### Calculated volume per atom and density of states near the Fermi level for crystals of space group P-4m2

Calculated values of the volume per atom and density of states near the Fermi level are reported for 10 crystals of space group P-4m2. All calculations were performed with VASP at the r2SCAN level.

```
crystal      volume per atom (Å³)  DOS within 0.2 eV of the Fermi level (states/eV per atom)
Si3C                        14.69                                                       0.07
Ca3Hf3Ge2C2                 19.58                                                       0.46
GaSbAs2                     27.85                                                       0.43
Mg2Co3Ni3C2                 10.61                                                       0.59
La2InAgSb4                  28.19                                                       0.36
Th2BiPTe2                   28.96                                                       0.38
Ca3Zr3In2C2                 21.53                                                       0.28
Cu2NF                       11.60                                                       0.32
Th2SbPTe2                   28.43                                                       0.30
Li3MgAl4                    16.75                                                       0.36
```

Within this table, the density of states near the Fermi level shows no systematic dependence on the volume per atom. The 3 crystals that contain antimony show a mean volume per atom of 28.16 Å³, compared with 17.67 Å³ for the remaining ones. Among the crystals listed, Th2BiPTe2 exhibits the largest volume per atom, at 28.96 Å³, while Mg2Co3Ni3C2 exhibits the smallest, at 10.61 Å³.